This section collects minimum direct gaps for 9 crystals that contain oxygen. The values are results of PBE calculations carried out with Quantum ESPRESSO. These calculations start from structures that had previously been relaxed with PBEsol. The mean atomic mass requires no calculation of the crystal. It is obtained from the formula alone.

| crystal | structure | minimum direct gap (eV) | mean atomic mass (u) |
|---|---|---|---|
| MgHf2O5 | Cmcm | 5.0 | 57.66 |
| ZrHf2O6 | C222 | 4.6 | 60.47 |
| ZrHf3O8 | P1 | 4.0 | 62.89 |
| TiSiO4 | Ima2 | 3.8 | 23.32 |
| Y2WSiO8 | I-4 | 3.1 | 43.14 |
| Sr2ZrTiO6 | P4/mmm | 2.5 | 41.03 |
| ZrMnO3 | R-3 | 2.0 | 38.83 |
| Sb2O3 | Pccn | 1.9 | 58.30 |
| WO3 | P6/mmm | 1.4 | 57.96 |

In this table, the mean atomic mass and the minimum direct gap show no clear relation to each other. The mean minimum direct gap is 2.5 eV for the crystals outside the group of 3 that contain hafnium, and 4.5 eV within that group.